# Computed mean nearest-neighbour distance and work function of films with (100) faces

Here are 16 films with (100) faces with their mean nearest-neighbour distance and work function, calculated with PBE using CP2K 2026.2.

| crystal | crystal structure | film | mean nearest-neighbour distance (Å) | work function (eV) |
|---|---|---|---|---|
| RuO2(100) | rutile | 4.5 Å | 1.910 | 5.499 |
| PtGe2(100) | Pnnm | 8.7 Å | 2.495 | 4.866 |
| NiSi(100) | Pnma | 13.0 Å | 2.290 | 4.776 |
| Ni4Si3Ge(100) | – | 10 Å, Ge at the surface | 2.309 | 4.749 |
| CoNiSi2(100) | P2_1 | 4.5 Å | 2.291 | 4.729 |
| TiIrSi2(100) | Pmn2_1 | 5.9 Å | 2.475 | 4.710 |
| CoSbS(100) | Pmn2_1 | 5.5 Å | 2.239 | 4.698 |
| RuAs2(100) | Pnnm | 13.7 Å | 2.438 | 4.663 |
| Nb3W3Se2O10(100) | – | 11 Å, Se at the surface | 2.063 | 4.599 |
| NiPtGe2(100) | Pmn2_1 | 3.7 Å | 2.501 | 4.591 |
| AlNiPdBi(100) | Pmn2_1 | 12.5 Å | 2.549 | 4.438 |
| Ag3Sn(100) | – | 7 Å, Ag at the surface | 2.986 | 4.365 |
| In5Bi3As2(100) | – | 12 Å, As at the surface | 2.923 | 4.151 |
| ZrHfSi2(100) | P2_1/m | 10.6 Å | 2.622 | 3.753 |
| Zr10Zn3Cd2(100) | – | 8 Å, Cd at the surface | 2.962 | 3.415 |
| Al4RuOs(100) | C2/m | 12.5 Å | 2.604 | 3.181 |

The largest work function belongs to RuO2(100) (5.499 eV), while Al4RuOs(100) has the smallest (3.181 eV). There is a tendency for a larger work function to come with a smaller mean nearest-neighbour distance. Against this, PtGe2(100) has a larger work function than Nb3W3Se2O10(100) (4.866 eV against 4.599 eV), while its mean nearest-neighbour distance is larger: 2.495 Å against 2.063 Å.